The table below lists the Fermi velocity, net spin moment per atom and degree of spin polarisation near the Fermi level of 9 crystals of two elements, all of which I calculated with r2SCAN in VASP. Before these calculations I relaxed the crystal structures with a different method, PBEsol.

<table>
<tr><th>crystal</th><th>structure</th><th>mean Fermi velocity (×10⁵ m/s)</th><th>net moment per atom (μB)</th><th>degree of spin polarisation (%)</th></tr>
<tr><td>FePt</td><td>I4_1/amd</td><td>3.7</td><td>1.76</td><td>59.83</td></tr>
<tr><td>GdCd</td><td>CsCl type</td><td>4.6</td><td>3.90</td><td>4.28</td></tr>
<tr><td>Co2Ni</td><td>I4/mmm</td><td>3.8</td><td>1.44</td><td>70.79</td></tr>
<tr><td>CoNi3</td><td>I4/mmm</td><td>2.8</td><td>0.98</td><td>76.78</td></tr>
<tr><td>NdPt3</td><td>Cu3Au type</td><td>1.3</td><td>0.72</td><td>76.83</td></tr>
<tr><td>Ni3Cu</td><td>P-6m2</td><td>2.7</td><td>0.47</td><td>71.31</td></tr>
<tr><td>Co3Pd</td><td>Imm2</td><td>3.6</td><td>1.45</td><td>69.08</td></tr>
<tr><td>CoNi</td><td>CsCl type</td><td>3.5</td><td>1.28</td><td>75.30</td></tr>
<tr><td>Ce3Ga</td><td>Cu3Au type</td><td>2.0</td><td>0.82</td><td>34.29</td></tr>
</table>

I see a general tendency for the Fermi velocity to be higher in crystals whose net spin moment per atom is larger. FePt has a larger net spin moment per atom than Co2Ni (1.76 μB against 1.44 μB), yet its Fermi velocity is lower: 3.7 ×10⁵ m/s against 3.8 ×10⁵ m/s.